Table of densities of states near the Fermi level for crystals of space group R-3m that contain tellurium

This table gives the densities of states near the Fermi level of 6 crystals of space group R-3m that contain tellurium. The values are results of calculations with r2SCAN in VASP. Before these calculations, all structures were relaxed with r2SCAN+rVV10. The mean atomic mass is not a result of the calculations. It follows directly from the formula.

| crystal | DOS within 0.2 eV of the Fermi level (states/eV per atom) | mean atomic mass (u) |
|---|---|---|
| Sc2GeTe4 | 0.74 | 96 |
| Y4Te3 | 0.59 | 105 |
| Nb4Te3 | 0.92 | 108 |
| In2GeTe4 | 0.19 | 116 |
| In4Te3 | 0.45 | 120 |
| PtTe | 0.44 | 161 |

At the top of the range lies Nb4Te3, with a density of states near the Fermi level of 0.92 states/eV per atom. At the bottom lies In2GeTe4, with 0.19 states/eV per atom. Crystals with a higher mean atomic mass tend to have a lower density of states near the Fermi level. The rule is not strict. Compare Nb4Te3 and Sc2GeTe4. The mean atomic mass of Nb4Te3 is higher, at 108 u against 96 u. Yet its density of states near the Fermi level is higher: 0.92 states/eV per atom against 0.74 states/eV per atom.